Here are density of states near the Fermi level and maximum atomic spin moment of 17 films that contain manganese. Every number comes from a PBE calculation in SIESTA. The input structures are PBEsol-relaxed.

| crystal | crystal structure | film | DOS within 0.2 eV of the Fermi level (states/eV per atom) | max. spin moment of an atom (μB) |
|---|---|---|---|---|
| MnGa(110) | P4/mmm | 11.3 Å | 0.7 | 3.16 |
| CaMn2P2(11-20) | P-3m1 | 7.5 Å | 0.6 | 2.82 |
| Mn2CoO3(001) | Immm | 4.5 Å | 0.7 | 4.52 |
| CaMnBi2(100) | P4/nmm | 6.8 Å | 0.7 | 3.08 |
| LiMnAs(100) | P4/nmm | 3.8 Å | 0.6 | 3.34 |
| CaMn2Ge2(100) | I4/mmm | 5.9 Å | 0.7 | 3.21 |
| BaMn2P2(101) | – | 11 Å, P at the surface | 0.7 | 2.97 |
| Mn2SiGe(100) | P2_1 | 13.7 Å | 0.6 | 3.03 |
| MnCu2Sn(100) | Ama2 | 6.4 Å | 0.7 | 3.83 |
| Mn2CoNi(110) | P4/mmm | 8.1 Å | 1.1 | 3.54 |
| MgMnGe(001) | P4/nmm | 19.3 Å | 0.6 | 2.12 |
| MnCrTe2(10-10) | P-3m1 | 10.6 Å | 0.6 | 4.13 |
| LaMn2Ge2(101) | I4/mmm | 11.3 Å | 0.7 | 3.26 |
| MnSb(11-20) | – | 8 Å, Mn at the surface | 0.6 | 3.57 |
| Mn2Cu3(100) | C2/m | 11.0 Å | 0.8 | 4.14 |
| MnNi(110) | CsCl type | 10.1 Å | 0.6 | 3.75 |
| LaMn2Si2(101) | I4/mmm | 7.4 Å | 0.8 | 2.77 |

Density of states near the Fermi level and maximum atomic spin moment show no clear relation in this table. Of all entries, Mn2CoO3(001) has the largest maximum atomic spin moment, at 4.52 μB. MgMnGe(001) has the smallest, at 2.12 μB.